This table lists 11 crystals that contain silicon together with their volume per atom and elastic constant C33, each computed with PET-OMat-S as implemented in UPET 0.3.1.

```
crystal,volume per atom (Å³),C33 (GPa)
TiSi4C5 (R3m),11.049,426.4
MoSiC2 (R3m),11.625,399.2
Hf4TiWSi2O16 (P-4m2),11.941,364.3
Zr3Si3N8 (R3),12.046,352.0
Si2GeC3 (I-4m2),11.021,346.4
Si4SnC5 (I-4m2),11.515,331.2
Ti2VSiC4 (P3m1),12.118,229.7
Fe4Si3Pb (R3),13.070,220.5
CoNiIrSi6 (I4mm),13.870,212.3
ScTiSi (P4/nmm),18.165,204.6
Ga2CdSiAs4 (I-42m),24.356,85.1
```

In broad terms, the volume per atom tends to be smaller where the elastic constant C33 is higher. Comparing MoSiC2 with Si2GeC3 illustrates a departure from the trend. With an elastic constant C33 of 399.2 GPa against 346.4 GPa, MoSiC2 might be expected to follow the pattern, yet its volume per atom of 11.625 Å³ is larger than the 11.021 Å³ found for Si2GeC3. TiSi4C5 shows the highest elastic constant C33 of the set (426.4 GPa). At the other end lies Ga2CdSiAs4, with 85.1 GPa.